## Crystals that contain boron: estimated Vickers hardness, birefringence and elastic constant C44

The following table gives the estimated Vickers hardness, birefringence and elastic constant C44 of 14 crystals that contain boron, as calculated with PBE in VASP.

```
crystal      structure  estimated Vickers hardness (GPa)  birefringence, extraordinary less ordinary index  C44 (GPa)
BN         zinc blende                              57.9                                             0.000     446.48
BN            wurtzite                              57.9                                             0.037     330.53
B4PN3            P-43m                              39.4                                             0.000     296.22
B4P3N            P-43m                              27.5                                             0.000     206.01
BP            wurtzite                              24.6                                             0.086     134.61
BP         zinc blende                              24.5                                             0.000     185.65
InB3N4           P-43m                              21.4                                             0.000     147.75
AlGaB2N4          P3m1                              19.6                                             0.033     121.08
BAs           wurtzite                              19.1                                             0.102     105.66
BAs        zinc blende                              18.9                                             0.000     144.11
Al2GaB2N5          R3m                              15.5                                            -0.029     106.38
AlB3P4           P-43m                              15.4                                             0.000     117.81
BSb        zinc blende                              12.7                                             0.000     100.21
Ga3BAs4          P-43m                               7.5                                             0.000      60.52
```

A tendency was apparent for the estimated Vickers hardness to be higher in crystals whose elastic constant C44 was higher. An exception to this tendency was InB3N4: its elastic constant C44 was higher than that of BP (wurtzite) (147.75 GPa against 134.61 GPa), yet its estimated Vickers hardness was lower (21.4 GPa against 24.6 GPa). The tendency was also broken by BAs (zinc blende), whose elastic constant C44 of 144.11 GPa was higher than the 121.08 GPa of AlGaB2N4, even though its estimated Vickers hardness was lower, at 18.9 GPa compared with 19.6 GPa for AlGaB2N4. For the series BN (wurtzite) 330.53 GPa, BP (wurtzite) 134.61 GPa, BAs (wurtzite) 105.66 GPa, which differed only in one element taken from successive periods of the same group, the elastic constant C44 decreased each time.